**Results for films with (11-20) faces that contain arsenic: ionisation energy and minimum direct gap**

Calculations with r2SCAN in VASP 6.6.1 gave the ionisation energy and minimum direct gap listed here for 12 films with (11-20) faces that contain arsenic. All structures had first been relaxed with PBE.

| crystal | crystal structure | film | ionisation energy (eV) | minimum direct gap (eV) |
|---|---|---|---|---|
| AlGaSbAs(11-20) | R3m | 10.6 Å | 5.07 | 1.10 |
| AlIn2SbAs2(11-20) | P3m1 | 8.7 Å | 5.16 | 1.27 |
| GaInAs2(11-20) | P3m1 | 8.4 Å | 5.36 | 1.42 |
| Al2InSb2As(11-20) | P3m1 | 8.7 Å | 5.10 | 1.44 |
| AlInAsP(11-20) | R3m | 10.3 Å | 5.41 | 1.47 |
| AlGa2As3(11-20) | P3m1 | 10.2 Å | 5.33 | 1.48 |
| Al2Ga2InAs5(11-20) | R3m | 8.2 Å | 5.37 | 1.61 |
| Mg2AsI(11-20) | R3m | 11.2 Å | 5.14 | 1.70 |
| Al5As4P(11-20) | R3m | 8.0 Å | 5.73 | 1.77 |
| In5As3P2(11-20) | R3m | 4.3 Å | 5.46 | 1.96 |
| Ga5As3P2(11-20) | R3m | 4.0 Å | 5.62 | 2.17 |
| Ga2AsN(11-20) | P3m1 | 3.6 Å | 5.53 | 2.37 |

A larger minimum direct gap tended to go with a higher ionisation energy. This did not hold for Mg2AsI(11-20) and GaInAs2(11-20). Mg2AsI(11-20) had a larger minimum direct gap (1.70 eV, against 1.42 eV for GaInAs2(11-20)), and yet its ionisation energy was lower: 5.14 eV against 5.36 eV.

Taken as a group, the 3 crystals that contain antimony averaged 5.11 eV in ionisation energy, the remaining ones 5.44 eV. Of all entries, the ionisation energy was highest for Al5As4P(11-20) (5.73 eV) and lowest for AlGaSbAs(11-20) (5.07 eV).